Data for zinc-doped crystals: maximum gap near the Fermi level and change in volume per atom

Calculations with r2SCAN+D4 in the unnamed plane-wave code were performed for 6 zinc-doped crystals, and the resulting maximum gap near the Fermi level and change in volume per atom are collected in the table below.

```
crystal   crystal structure                      defect  max. gap near the Fermi level (eV)  change in volume (%)
LiAuS                  Fddd  Zn-doped, cell of 24 atoms                                1.60                -0.469
AlGaBAs3               P3m1  Zn-doped, cell of 54 atoms                                0.52                -0.328
AlAg2BS4                I-4  Zn-doped, cell of 40 atoms                                2.58                 2.504
LaAlO3                 R-3c  Zn-doped, cell of 70 atoms                                4.30                 0.922
AlAgO2                 R-3m  Zn-doped, cell of 28 atoms                                1.96                 1.297
Ga7As3P4                 R3  Zn-doped, cell of 28 atoms                                1.67                -0.251
```

A larger change in volume per atom tends to go with a larger maximum gap near the Fermi level in this table. Zn-doped AlGaBAs3 and Zn-doped LiAuS run against this tendency. Although Zn-doped AlGaBAs3 has the larger change in volume per atom (-0.328 %, compared with -0.469 % for Zn-doped LiAuS), its maximum gap near the Fermi level of 0.52 eV is smaller than the 1.60 eV of Zn-doped LiAuS.